In VASP, with HSE06, the minimum direct gaps were calculated for 12 crystals that contain magnesium, and the table reports the results. Relaxation of the crystal structures had been done beforehand with r2SCAN. Unlike the other columns, the mean atomic mass comes from the formula rather than from the calculations.

```
crystal      structure  mean atomic mass (u)  minimum direct gap (eV)
MgHfSe3            R-3                 87.94                     2.56
MgZnTe2            R3m                 86.22                     2.27
MgSnSe3            R-3                 75.99                     1.09
MgTe         rock salt                 75.95                     3.03
MgTe          P4_2/mnm                 75.95                     3.25
Mg3Sb2           Pn-3m                 63.29                     0.97
MgTiSe3            R-3                 61.82                     1.49
MgCdSnO3          Pmm2                 50.57                     1.64
Mg5Se4S           Immm                 46.95                     2.70
Mg2SeS           P-4m2                 39.91                     3.86
Mg3P2            Pn-3m                 26.97                     1.88
Mg2C      antifluorite                 20.21                     2.32
```

- The largest minimum direct gap in the table belongs to Mg2SeS (3.86 eV), the smallest to Mg3Sb2 (0.97 eV).
- The minimum direct gap gives no clear indication of the mean atomic mass here.
- Averaged over the 3 crystals that contain tellurium, the minimum direct gap comes to 2.85 eV. For the others the mean is 2.06 eV.